### Density and volume per atom of crystals that contain magnesium

The data set covers 14 crystals that contain magnesium. For each of them the table gives the density and volume per atom, calculated with CHGNet 0.3.0 in the chgnet package.

| crystal | density (g/cm³) | volume per atom (Å³) |
|---|---|---|
| MgS (rock salt) | 2.621 | 17.854 |
| Mg5ZnO6 (C2/m) | 4.022 | 9.732 |
| MgCdO2 (P4/mmm) | 5.843 | 11.987 |
| MgV2O6 (C2/m) | 2.954 | 13.876 |
| MgSi2 (R-3m) | 2.285 | 19.497 |
| MgCd3Sn4O8 (P3m1) | 5.869 | 17.053 |
| MgF2 (fluorite) | 3.308 | 10.424 |
| MgGa2Se2S2 (C2) | 3.699 | 24.743 |
| Mg3TeO6 (R-3) | 4.317 | 11.404 |
| MgSiO3 (Cmcm) | 4.000 | 8.335 |
| MgMn6Sn6 (P6/mmm) | 7.657 | 17.787 |
| MgZrTiO5 (Amm2) | 3.937 | 12.831 |
| Mg4TiSnO8 (F-43m) | 4.116 | 11.290 |
| Sr4MgTi3O10 (I-4m2) | 4.596 | 13.617 |

The volume per atom is largest for MgGa2Se2S2, at 24.743 Å³, and smallest for MgSiO3, at 8.335 Å³. I could not find a clear link between the density and the volume per atom in these data. Density is the mean atomic mass divided by the volume per atom. With the mass in u and the volume in Å³, multiplying by 1.6605 gives the density in g/cm³. The mean volume per atom comes to 12.236 Å³ over the 9 crystals that contain oxygen, and to 18.061 Å³ over all others.